**Calculated effective hole mass, volume per atom and maximum zone-centre phonon frequency without LO shift of crystals that contain tin**

We report the effective hole mass, volume per atom and maximum zone-centre phonon frequency without LO shift of 12 crystals that contain tin, calculated at the PBE level with VASP 6.6.1. Values of the mean atomic mass are derived from the formula rather than from the calculations.

| crystal | structure | hole mass (mₑ) | volume per atom (Å³) | mean atomic mass (u) | max. phonon at Γ, no LO shift (cm⁻¹) |
|---|---|---|---|---|---|
| ZrTiPd2Sn2 | P-4m2 | 0.8 | 20.9 | 98 | 215 |
| ZnSn2SeS2 | P3m1 | 0.9 | 31.7 | 74 | 327 |
| Hg2SnF6 | P-31m | 0.8 | 17.7 | 70 | 297 |
| SiSnP2 | P3m1 | 0.4 | 28.2 | 52 | 502 |
| CdSnF4 | R-3m | 3.3 | 15.3 | 51 | 309 |
| SnO2 | I4_1/amd | 4.4 | 14.2 | 50 | 698 |
| BaSrTiSnO6 | Pmmm | 1.1 | 13.4 | 49 | 728 |
| SiSnC2 | I-42d | 0.4 | 13.1 | 43 | 781 |
| GeSnO4 | Cmmm | 1.4 | 11.2 | 43 | 744 |
| SrTi2SnO6 | P4mm | 0.7 | 13.4 | 40 | 837 |
| CaTi2SnO6 | P4/mmm | 0.8 | 12.0 | 35 | 737 |
| CaSc2SnO6 | R-3 | 2.6 | 13.5 | 34 | 637 |

Within this set, the maximum zone-centre phonon frequency without LO shift shows no evident dependence on the effective hole mass.